Crystals of two elements with their computed minimum direct gaps

For 11 crystals of two elements, the table gives the minimum direct gaps. These are calculated values, obtained with PBEsol in VASP. Structures were relaxed with PBE first, and the properties were then calculated on those fixed structures with a different method. The mean atomic mass in the table is taken from the formula, not from the calculations.

| crystal | structure | minimum direct gap (eV) | mean atomic mass (u) |
|---|---|---|---|
| TiC | zinc blende | 0.38 | 29.9 |
| Si3Ge | R3m | 0.96 | 39.2 |
| CeO2 | I4_1/amd | 1.68 | 57.4 |
| BP | R-3m | 2.33 | 20.9 |
| GeO2 | P4_12_12 | 3.04 | 34.9 |
| GeO2 | P3_221 | 3.06 | 34.9 |
| ZnF2 | rutile | 3.31 | 34.5 |
| La2O3 | P-3m1 | 3.88 | 65.2 |
| ZrO2 | Pca2_1 | 3.91 | 41.1 |
| KCl | rock salt | 4.94 | 37.3 |
| SiO2 | I-4 | 5.67 | 20.0 |

Of all entries, SiO2 has the largest minimum direct gap (5.67 eV) and TiC has the smallest minimum direct gap (0.38 eV). The minimum direct gap does not appear to depend in any clear way on the mean atomic mass for these crystals.